# Computed electron affinity, ionisation energy and minimum direct gap for films with (100) faces

The table lists the calculated electron affinity, ionisation energy and minimum direct gap of 14 films with (100) faces, obtained at the PBE+D3(BJ) level with VASP. The structures used here had first been relaxed with PBE.

```
crystal          crystal structure    film  electron affinity (eV)  ionisation energy (eV)  minimum direct gap (eV)
K4NaCl5(100)                  C2/m   6.4 Å                     2.0                   4.969                      3.0
SiGeO4(100)                P-42_1m   8.7 Å                     5.5                   8.375                      2.9
MgSiO3(100)                   C2/m   5.2 Å                     3.6                   6.340                      2.8
CsGaS2(100)                   C2/c  10.7 Å                     2.5                   4.983                      2.5
GeSnO4(100)                P-42_1m   4.7 Å                     5.9                   8.349                      2.5
Zn5Se3S2(100)                I-4m2   8.0 Å                     3.8                   5.787                      2.0
SnSiO4(100)                P-42_1m   9.1 Å                     5.5                   7.361                      1.8
CsNa2BO3(100)                 Pmmn   8.8 Å                     2.3                   3.967                      1.7
Al2InP3(100)                Cmc2_1   6.0 Å                     4.5                   5.822                      1.7
LaAgSO(100)                 P4/nmm   4.1 Å                     3.3                   4.780                      1.4
SnO2(100)                   rutile  12.0 Å                     6.7                   7.975                      1.3
AlGa2SbAs2(100)              I-4m2   4.2 Å                     3.9                   4.953                      1.0
AlCuH4(100)                   Cmmm   5.9 Å                     4.1                   4.721                      0.8
NaBiSeS(100)                Pmn2_1   8.4 Å                     3.9                   4.508                      0.6
```

- Among these crystals, SiGeO4(100) had the highest ionisation energy, at 8.375 eV, and CsNa2BO3(100) the lowest, at 3.967 eV.
- Crystals with a larger electron affinity mostly had a higher ionisation energy as well.
- One exception was NaBiSeS(100) compared with CsGaS2(100). Its electron affinity was larger, at 3.9 eV versus 2.5 eV, but its ionisation energy, at 4.508 eV, was lower than the 4.983 eV of CsGaS2(100).
- Among the 3 crystals that contain tin, the ionisation energy averaged 7.895 eV, against 5.382 eV among the rest.